# Computed Young's modulus and volume per atom of crystals that contain sodium

Below are 11 crystals that contain sodium. Their Young's modulus and volume per atom come from PBE calculations carried out in VASP 6.6.1.

```
crystal              Young's modulus (GPa)  volume per atom (Å³)
NaYZnN2 (I4mm)                      111.82                  15.5
Na2LiAlF6 (Fm-3m)                    84.25                  11.1
Na2O (antifluorite)                  74.49                  14.6
NaSbSeS (R3m)                        57.93                  24.8
RbNaTiF6 (F-43m)                     39.67                  17.1
Na2AgSb (Cmcm)                       35.87                  26.8
Na3As (P6_3/mmc)                     33.72                  25.4
NaBSe2 (Amm2)                        21.28                  26.0
Na3TlTe3 (Pm-3m)                     15.04                  35.9
NaAg3I4 (P-43m)                      11.07                  38.4
Na3LiBr3Cl (R3m)                      9.65                  31.9
```

The largest volume per atom belongs to NaAg3I4, at 38.4 Å³. The smallest belongs to Na2LiAlF6, at 11.1 Å³. The volume per atom and the Young's modulus tend to move in opposite directions: a larger volume per atom usually means a lower Young's modulus. The tendency does not hold for NaYZnN2 and Na2LiAlF6. Although NaYZnN2 has the larger volume per atom, 15.5 Å³ compared with 11.1 Å³, its Young's modulus of 111.82 GPa is higher than the 84.25 GPa of Na2LiAlF6.